The table below lists the densities of states near the Fermi level of 10 crystals of space group P2/m, calculated with LDA (VWN) in FLEUR. All structures had been relaxed with PBE+D3(BJ) before these calculations were made. The mean atomic mass is not a result of the calculations. It follows directly from the chemical formula.

```json
[
  {"crystal": "TaVTe4", "mean atomic mass (u)": 123.7, "DOS within 0.2 eV of the Fermi level (states/eV per atom)": 0.67},
  {"crystal": "TiVS4", "mean atomic mass (u)": 37.8, "DOS within 0.2 eV of the Fermi level (states/eV per atom)": 0.59},
  {"crystal": "HfVTe4", "mean atomic mass (u)": 123.3, "DOS within 0.2 eV of the Fermi level (states/eV per atom)": 0.58},
  {"crystal": "HfVSe4", "mean atomic mass (u)": 90.9, "DOS within 0.2 eV of the Fermi level (states/eV per atom)": 0.56},
  {"crystal": "HfVS4", "mean atomic mass (u)": 59.6, "DOS within 0.2 eV of the Fermi level (states/eV per atom)": 0.56},
  {"crystal": "TiSnTe4", "mean atomic mass (u)": 112.8, "DOS within 0.2 eV of the Fermi level (states/eV per atom)": 0.55},
  {"crystal": "VSnS4", "mean atomic mass (u)": 49.6, "DOS within 0.2 eV of the Fermi level (states/eV per atom)": 0.52},
  {"crystal": "TaSnSe4", "mean atomic mass (u)": 102.6, "DOS within 0.2 eV of the Fermi level (states/eV per atom)": 0.44},
  {"crystal": "HfNbSe4", "mean atomic mass (u)": 97.9, "DOS within 0.2 eV of the Fermi level (states/eV per atom)": 0.43},
  {"crystal": "HfTaSe4", "mean atomic mass (u)": 112.6, "DOS within 0.2 eV of the Fermi level (states/eV per atom)": 0.36}
]
```

The density of states near the Fermi level ranges from 0.36 states/eV per atom for HfTaSe4 to 0.67 states/eV per atom for TaVTe4. No clear trend connects the density of states near the Fermi level with the mean atomic mass for these crystals. With density of states near the Fermi level values of 0.56 states/eV per atom and 0.55 states/eV per atom, HfVS4 and TiSnTe4 are almost equal in this respect. Their mean atomic masses, 59.6 u and 112.8 u, differ clearly.